What follows is a table of minimum direct gaps for 18 crystals that contain indium, computed with LAK in VASP. Before these runs, all structures were relaxed with PBE. Keep in mind that the mean atomic mass is simply worked out from the formula.

```
crystal     structure  minimum direct gap (eV)  mean atomic mass (u)
ScIn3O6            Cm                     2.49                 48.54
Ga4In2As5P         Pm                     0.79                 76.18
Ga2In3As5       I-4m2                     0.45                 85.85
AlGaIn2N4        Fmm2                     1.42                 47.80
AlIn3As4         Pmm2                     0.79                 83.89
AlGa2InSe6         R3                     0.41                 75.51
SrIn2SbP       P6_3mc                     0.45                 94.00
InN         rock salt                     1.28                 64.41
Ga2InAs3         Imm2                     0.66                 79.84
Al4InN5           R3m                     1.95                 29.28
Sc3InO6            R3                     4.64                 34.57
AlGaIn2P4        Fmm2                     2.19                 56.28
Al2GaInO6          R3                     4.12                 33.45
AlIn2N3        P6_3mc                     1.05                 49.77
Sc2InN3         P-3m1                     1.73                 41.13
Al5InN6           R32                     3.06                 27.81
AlIn5P6         P-4m2                     1.73                 65.58
AlIn3As4        P-43m                     0.92                 83.89
```

By and large, the mean atomic mass is lower for crystals whose minimum direct gap is larger. An exception shows up with AlIn3As4 (Pmm2), whose minimum direct gap of 0.79 eV is larger than that of AlGa2InSe6 (0.41 eV). Its mean atomic mass, 83.89 u, is nonetheless higher than the 75.51 u of AlGa2InSe6. Another case that goes against the trend is AlGaIn2P4 versus AlGaIn2N4. AlGaIn2P4 has the larger minimum direct gap (2.19 eV against 1.42 eV), yet its mean atomic mass of 56.28 u is higher than the 47.80 u of AlGaIn2N4. For AlGa2InSe6 the minimum direct gap is 0.41 eV, the smallest in the set, whereas Sc3InO6 reaches 4.64 eV, the largest.